Maximum gap near the Fermi level and distance to the site's neighbours for point defects in crystals that contain silicon

The following table contains calculated maximum gap near the Fermi level and distance to the site's neighbours for 13 point defects in crystals that contain silicon. All calculations used GFN1-xTB and were run in tblite.

```
crystal   crystal structure                                                                defect  max. gap near the Fermi level (eV)  mean distance to neighbours (Å)
Si4Ge5Sn                 Cm                                            Bi-doped, cell of 30 atoms                               0.352                             2.72
Si3Ge                   R3m  Sb-doped, +4.5% biaxial strain in the (0001) plane, cell of 28 atoms                               0.229                             2.68
Si5Ge3                  R3m                                            Sb-doped, cell of 32 atoms                               0.260                             2.64
SiGe                   P3m1                                            As-doped, cell of 54 atoms                               0.379                             2.53
Si7Ge                 P-42m    P-doped, +2.4% biaxial strain in the (001) plane, cell of 32 atoms                               0.271                             2.42
Si7Ge3                  R3m                                             P-doped, cell of 30 atoms                               0.379                             2.41
Si3SnC4                P3m1  Sb-doped, −1.5% biaxial strain in the (0001) plane, cell of 32 atoms                               0.727                             2.19
Si3Ge2                 C2/m                                                               8.33% B                               0.251                             2.15
Si7SnC8               F-43m                                            Sb-doped, cell of 32 atoms                               2.032                             2.13
Si5SnC6                P3m1                                            Ga-doped, cell of 36 atoms                               1.768                             2.07
Si4SnC5                P3m1                                                               6.67% N                               1.792                             1.94
Si3N4                P6_3/m                                             O-doped, cell of 28 atoms                               4.106                             1.89
SiC                  P6_3mc   P-doped, +1.2% biaxial strain in the (0001) plane, cell of 32 atoms                               2.267                             1.88
```

On the whole, the distance to the site's neighbours tends to be smaller where the maximum gap near the Fermi level is larger. The trend does not hold for As-doped SiGe and Si3Ge2 with 8.33% B. The maximum gap near the Fermi level is larger for As-doped SiGe (0.379 eV) than for Si3Ge2 with 8.33% B (0.251 eV), but the distance to the site's neighbours of As-doped SiGe, 2.53 Å, is larger than the 2.15 Å of Si3Ge2 with 8.33% B. The 7 crystals that contain germanium have a mean maximum gap near the Fermi level of 0.303 eV, compared with 2.115 eV for the remainder. O-doped Si3N4 shows the largest maximum gap near the Fermi level of all entries, 4.106 eV. At the other end of the range lies Sb-doped Si3Ge, with 0.229 eV.